## Volume per atom and band gap of crystals that contain arsenic

Listed here are 11 crystals that contain arsenic with their volume per atom and band gap, all calculated at the BLYP+D3(BJ) level using SIESTA 5.4.2.

```
crystal	structure	volume per atom (Å³)	band gap (eV)
AlInBiAs	Pmm2	30.205	0.0
AlIn3AsP3	Aem2	25.235	0.9
AlInSbAs	Pmm2	28.720	0.3
In6SbAs4P	Cm	29.642	0.0
Mg3As2	P-3m1	20.180	1.2
Al2In2BiSbAs2	Pmm2	29.474	0.0
In3SbAs2	Cmc2_1	31.136	0.0
In3As2P	Cmc2_1	28.150	0.0
AlGa3TlAs5	R3m	24.713	0.0
Al2In6SbAsP6	Cm	25.950	0.5
Al2Ga2SbAs3	Amm2	24.490	0.4
```

Crystals with a larger band gap tend to have a smaller volume per atom. One exception is AlInSbAs, whose band gap of 0.3 eV is larger than the 0.0 eV of AlGa3TlAs5, whilst its volume per atom, 28.720 Å³, is larger than 24.713 Å³. The tendency also fails for AlIn3AsP3 and Al2Ga2SbAs3, where AlIn3AsP3 has the larger band gap, at 0.9 eV against 0.4 eV, while its volume per atom of 25.235 Å³ is larger than the 24.490 Å³ of Al2Ga2SbAs3. Splitting the table, the 8 crystals that contain indium give a mean volume per atom of 28.564 Å³, the remainder 23.128 Å³.